**Crystals that contain copper: formation energy, mean nearest-neighbour distance and density of states near the Fermi level**

We calculated the formation energy, mean nearest-neighbour distance and density of states near the Fermi level of 11 crystals that contain copper with PBE, using GPAW, and collected the results in the table.

```json
[
  {"crystal": "CuAg2Sn (Heusler)", "formation energy (eV/atom)": 0.102, "mean nearest-neighbour distance (Å)": 2.864, "DOS within 0.2 eV of the Fermi level (states/eV per atom)": 0.223},
  {"crystal": "CuHg (CsCl type)", "formation energy (eV/atom)": 0.165, "mean nearest-neighbour distance (Å)": 2.802, "DOS within 0.2 eV of the Fermi level (states/eV per atom)": 0.266},
  {"crystal": "Cu6GeSn (Pmm2)", "formation energy (eV/atom)": 0.005, "mean nearest-neighbour distance (Å)": 2.630, "DOS within 0.2 eV of the Fermi level (states/eV per atom)": 0.272},
  {"crystal": "AlCuAg (P3m1)", "formation energy (eV/atom)": -0.029, "mean nearest-neighbour distance (Å)": 2.638, "DOS within 0.2 eV of the Fermi level (states/eV per atom)": 0.305},
  {"crystal": "Al2CuAg (Cm)", "formation energy (eV/atom)": -0.058, "mean nearest-neighbour distance (Å)": 2.658, "DOS within 0.2 eV of the Fermi level (states/eV per atom)": 0.326},
  {"crystal": "Al2CdCu (P-3m1)", "formation energy (eV/atom)": 0.021, "mean nearest-neighbour distance (Å)": 2.528, "DOS within 0.2 eV of the Fermi level (states/eV per atom)": 0.350},
  {"crystal": "Cu2GeO4 (I-42m)", "formation energy (eV/atom)": -0.866, "mean nearest-neighbour distance (Å)": 1.853, "DOS within 0.2 eV of the Fermi level (states/eV per atom)": 0.480},
  {"crystal": "Co2CuAg (P3m1)", "formation energy (eV/atom)": 0.207, "mean nearest-neighbour distance (Å)": 2.513, "DOS within 0.2 eV of the Fermi level (states/eV per atom)": 0.569},
  {"crystal": "TiFeCoCu (P4mm)", "formation energy (eV/atom)": -0.065, "mean nearest-neighbour distance (Å)": 2.521, "DOS within 0.2 eV of the Fermi level (states/eV per atom)": 0.733},
  {"crystal": "TiAlCoCu (Pmmm)", "formation energy (eV/atom)": -0.322, "mean nearest-neighbour distance (Å)": 2.530, "DOS within 0.2 eV of the Fermi level (states/eV per atom)": 0.801},
  {"crystal": "Cu2SeS (P3m1)", "formation energy (eV/atom)": -0.143, "mean nearest-neighbour distance (Å)": 2.287, "DOS within 0.2 eV of the Fermi level (states/eV per atom)": 0.805}
]
```

The largest mean nearest-neighbour distance in the table belongs to CuAg2Sn (2.864 Å), the smallest to Cu2GeO4 (1.853 Å). Crystals with a larger mean nearest-neighbour distance mostly have a lower density of states near the Fermi level. An exception is TiAlCoCu: its mean nearest-neighbour distance is larger than that of Cu2GeO4 (2.530 Å against 1.853 Å), yet its density of states near the Fermi level is higher (0.801 states/eV per atom against 0.480 states/eV per atom). With 2.528 Å and 2.530 Å, Al2CdCu and TiAlCoCu are close in mean nearest-neighbour distance, yet their density of states near the Fermi level is quite different, 0.350 states/eV per atom and 0.801 states/eV per atom.